Density of states near the Fermi level, work function and mean nearest-neighbour distance for a set of films that contain nickel

The density of states near the Fermi level, work function and mean nearest-neighbour distance of 13 films that contain nickel are given in the table below. None of these values is measured: each was calculated with PBE in Quantum ESPRESSO.

| crystal | crystal structure | film | DOS within 0.2 eV of the Fermi level (states/eV per atom) | work function (eV) | mean nearest-neighbour distance (Å) |
|---|---|---|---|---|---|
| Ta4NiRu(100) | I422 | 9.4 Å | 1.15 | 4.01 | 2.58 |
| NiPdTeSe(11-20) | P3m1 | 4.0 Å | 1.13 | 4.52 | 2.43 |
| InNi2Bi(100) | Pmn2_1 | 4.1 Å | 0.81 | 3.97 | 2.54 |
| NiBi(10-10) | NiAs type | 14.5 Å | 0.80 | 4.13 | 2.65 |
| HfNi2Si2(100) | I4/mmm | 5.6 Å | 0.78 | 4.60 | 2.35 |
| Nb2Ni3Ir3(111) | – | 9 Å, Ni at the surface | 0.77 | 4.65 | 2.54 |
| CdNiSe2(11-20) | R3m | 6.1 Å | 0.77 | 4.99 | 2.38 |
| NiTe2(10-10) | CdI2 type | 16.6 Å | 0.56 | 4.75 | 2.57 |
| CoNiSiGe(100) | P2_1 | 9.1 Å | 0.54 | 4.53 | 2.34 |
| Ni2SiGe(010) | Pmc2_1 | 17.2 Å | 0.45 | 4.35 | 2.31 |
| NiPtSi2(100) | Pmn2_1 | 7.0 Å | 0.43 | 4.84 | 2.32 |
| NiPtGe2(110) | Pmc2_1 | 12.4 Å | 0.33 | 4.65 | 2.41 |
| NiSi2(111) | fluorite | 12.6 Å | 0.32 | 4.58 | 2.34 |

On the whole, crystals with a larger mean nearest-neighbour distance also have a higher density of states near the Fermi level, although the pattern is not perfect. NiTe2(10-10) and NiPdTeSe(11-20) are a case where the tendency fails, since NiTe2(10-10) has the larger mean nearest-neighbour distance (2.57 Å compared with 2.43 Å) but a density of states near the Fermi level that is lower (0.56 states/eV per atom compared with 1.13 states/eV per atom). The 3 crystals that contain germanium have a mean density of states near the Fermi level of 0.44 states/eV per atom, whereas the others have a mean of 0.75 states/eV per atom.